For 12 crystals with the cubic perovskite structure, the band gaps were calculated with PBE, using FLEUR MaX-R8.1, and the results are collected in the table. The structures used here had been relaxed beforehand with a different method, LDA. No calculation enters the mean atomic mass, which follows from the composition given by each formula.

```
crystal  band gap (eV)  mean atomic mass (u)
CsPbBr3            1.3                115.96
HfPbO3             2.5                 86.74
SnPbO3             1.8                 74.78
HfGeO3             1.6                 59.82
CsSrF3             6.7                 55.50
BaZrO3             3.3                 55.31
BaTiO3             1.9                 46.64
SrNbO3             0.0                 45.70
SrZrO3             3.4                 45.37
NaMoS3             0.0                 43.02
LaAlO3             3.6                 42.78
CaSnO3             2.2                 41.36
```

The band gap and the mean atomic mass show no clear relation in this table. The band gaps here were obtained with PBE, which usually gives smaller values than measurement.